### Distance to the site's neighbours and change in volume per atom of point defects in crystals that contain molybdenum from calculation

This table gives the distance to the site's neighbours and change in volume per atom of 10 point defects in crystals that contain molybdenum. Every value was computed with SevenNet-0+D3(BJ) using SevenNet 0.13.0.

```json
[
  {"crystal": "WMoSe4", "crystal structure": "P-6m2", "defect": "Te-doped, cell of 24 atoms", "mean distance to neighbours (Å)": 2.7050, "change in volume (%)": 1.86},
  {"crystal": "WMoS4", "crystal structure": "P-6m2", "defect": "Re-doped, cell of 24 atoms", "mean distance to neighbours (Å)": 2.3994, "change in volume (%)": 1.06},
  {"crystal": "WMoSe2S2", "crystal structure": "P3m1", "defect": "8.33% Cl", "mean distance to neighbours (Å)": 2.5478, "change in volume (%)": -0.31},
  {"crystal": "WMo3Se2S6", "crystal structure": "P3m1", "defect": "16.7% P", "mean distance to neighbours (Å)": 2.4409, "change in volume (%)": -0.88},
  {"crystal": "W3MoSe4S4", "crystal structure": "Cm", "defect": "25% Cl", "mean distance to neighbours (Å)": 2.5192, "change in volume (%)": -1.02},
  {"crystal": "W3MoS8", "crystal structure": "Pmm2", "defect": "P-doped, cell of 24 atoms", "mean distance to neighbours (Å)": 2.4367, "change in volume (%)": -0.31},
  {"crystal": "WMo3Se8", "crystal structure": "P-6m2", "defect": "Sc-doped, cell of 36 atoms", "mean distance to neighbours (Å)": 2.6297, "change in volume (%)": 0.55},
  {"crystal": "MoSeS", "crystal structure": "C2/m", "defect": "Sn-doped, cell of 24 atoms", "mean distance to neighbours (Å)": 2.5783, "change in volume (%)": 3.69},
  {"crystal": "Mo2Te2SeS", "crystal structure": "P3m1", "defect": "25% Sb", "mean distance to neighbours (Å)": 2.7613, "change in volume (%)": -0.43},
  {"crystal": "MoSe2", "crystal structure": "R3m", "defect": "12.5% Cl, −0.75% biaxial strain in the (0001) plane", "mean distance to neighbours (Å)": 2.5185, "change in volume (%)": 1.04}
]
```

At 2.7613 Å, the distance to the site's neighbours of Mo2Te2SeS with 25% Sb is the largest listed. Re-doped WMoS4 sits at the other end with 2.3994 Å. Here, change in volume per atom and distance to the site's neighbours show no consistent connection.